Crystals that contain oxygen: effective hole mass, effective electron mass and net spin moment per atom

Calculated effective hole mass, effective electron mass and net spin moment per atom for 6 crystals that contain oxygen follow. Method: r2SCAN, program: VASP.

```
crystal    structure  hole mass (mₑ)  electron mass (mₑ)  net moment per atom (μB)
LiCrO2          R-3m             3.5                1.18                      0.75
TiNi2O4       spinel             1.6                2.19                      0.57
LaAl2RuO6        R32             2.5                1.57                      0.50
MgCr2O4     I4_1/amd             2.2                0.93                      0.00
LaMnAsO       P4/nmm             0.5                7.96                      0.00
LaMnPO        P4/nmm             0.7                3.35                      0.00
```

Net spin moment per atom and effective hole mass tend to rise together: where net spin moment per atom is larger, effective hole mass is usually larger. TiNi2O4 and LaAl2RuO6 go against this tendency. TiNi2O4 has the larger net spin moment per atom (0.57 μB against 0.50 μB), yet its effective hole mass is smaller: 1.6 mₑ against 2.5 mₑ.

Calculations like these say nothing about synthesis. Some of the crystals listed exist only on paper.